### Calculated change in volume per atom and distance to the site's neighbours for nitrogen-doped crystals that contain carbon

The following table gives calculated values of change in volume per atom and distance to the site's neighbours for 8 nitrogen-doped crystals that contain carbon. All calculations used PET-MAD-S 1.6 and were run in UPET.

```
crystal    crystal structure                                                              defect  change in volume (%)  mean distance to neighbours (Å)
SiC                   P6_3mc                                           N-doped, cell of 32 atoms                  -0.7                           1.9086
WSiC2                   P3m1                                           N-doped, cell of 32 atoms                  -0.7                           1.9141
Si4SnC5                   Cm                                           N-doped, cell of 30 atoms                  -0.7                           1.9935
Hf2MoSiC4               P3m1                                           N-doped, cell of 32 atoms                  -0.2                           2.0843
Ti2C                    R-3m                                           N-doped, cell of 36 atoms                  -0.5                           2.0947
Mo2C                    Pbcn                                           N-doped, cell of 24 atoms                  -0.4                           2.0961
TaVC2                 P4/mmm                                           N-doped, cell of 32 atoms                  -0.1                           2.2218
TaC                   I4/mmm  N-doped, −1.6% biaxial strain in the (001) plane, cell of 32 atoms                   0.0                           2.2917
```

A larger distance to the site's neighbours mostly goes with a larger change in volume per atom in this table. An exception: N-doped Ti2C has a larger distance to the site's neighbours than N-doped Hf2MoSiC4 (2.0947 Å and 2.0843 Å), but the change in volume per atom of N-doped Ti2C, -0.5 %, is smaller than that of N-doped Hf2MoSiC4, -0.2 %. The distance to the site's neighbours hardly separates N-doped Hf2MoSiC4 (2.0843 Å) from N-doped Ti2C (2.0947 Å). The change in volume per atom does: -0.2 % against -0.5 %.